**Gap between filled and empty levels and substitution energy of bismuth-doped crystals**

The table below lists the gap between filled and empty levels and substitution energy of 10 bismuth-doped crystals, calculated with rVV10 in the unnamed code.

```json
[
  {"crystal": "Sb2TeSe2", "crystal structure": "R3m", "defect": "Bi-doped, cell of 35 atoms", "gap between filled and empty levels (eV)": 0.277, "substitution energy (eV)": -0.3},
  {"crystal": "As2S3", "crystal structure": "P2_1/c", "defect": "Bi-doped, cell of 40 atoms", "gap between filled and empty levels (eV)": 1.496, "substitution energy (eV)": -0.2},
  {"crystal": "GeSb4Te6S", "crystal structure": "P-3m1", "defect": "Bi-doped, cell of 36 atoms", "gap between filled and empty levels (eV)": 0.138, "substitution energy (eV)": -0.2},
  {"crystal": "Ge2Sb4Te7Se", "crystal structure": "Cm", "defect": "Bi-doped, cell of 28 atoms", "gap between filled and empty levels (eV)": 0.301, "substitution energy (eV)": -0.2},
  {"crystal": "GaGe2SbTe4Se", "crystal structure": "P3m1", "defect": "Bi-doped, cell of 36 atoms", "gap between filled and empty levels (eV)": 0.000, "substitution energy (eV)": -0.2},
  {"crystal": "PdGeS3", "crystal structure": "C2/m", "defect": "Bi-doped, cell of 30 atoms", "gap between filled and empty levels (eV)": 0.102, "substitution energy (eV)": 1.4},
  {"crystal": "ScInTe3", "crystal structure": "Cmc2_1", "defect": "Bi-doped, cell of 30 atoms", "gap between filled and empty levels (eV)": 0.000, "substitution energy (eV)": 1.6},
  {"crystal": "GeSe", "crystal structure": "Pnma", "defect": "Bi-doped, cell of 32 atoms", "gap between filled and empty levels (eV)": 0.000, "substitution energy (eV)": 1.7},
  {"crystal": "WMoTe3S", "crystal structure": "P3m1", "defect": "Bi-doped, cell of 24 atoms", "gap between filled and empty levels (eV)": 0.000, "substitution energy (eV)": 3.2},
  {"crystal": "MoS2", "crystal structure": "R3m", "defect": "Bi-doped, cell of 36 atoms", "gap between filled and empty levels (eV)": 0.000, "substitution energy (eV)": 5.3}
]
```

Taken as a whole, the table shows a tendency for the gap between filled and empty levels to be smaller in crystals whose substitution energy is higher. Bi-doped PdGeS3 goes against this trend. Its substitution energy is higher than that of Bi-doped GaGe2SbTe4Se, 1.4 eV against -0.2 eV. Yet its gap between filled and empty levels is larger, 0.102 eV against 0.000 eV.

The defects are neutral, and their energies are given for atoms exchanged with the pure elements.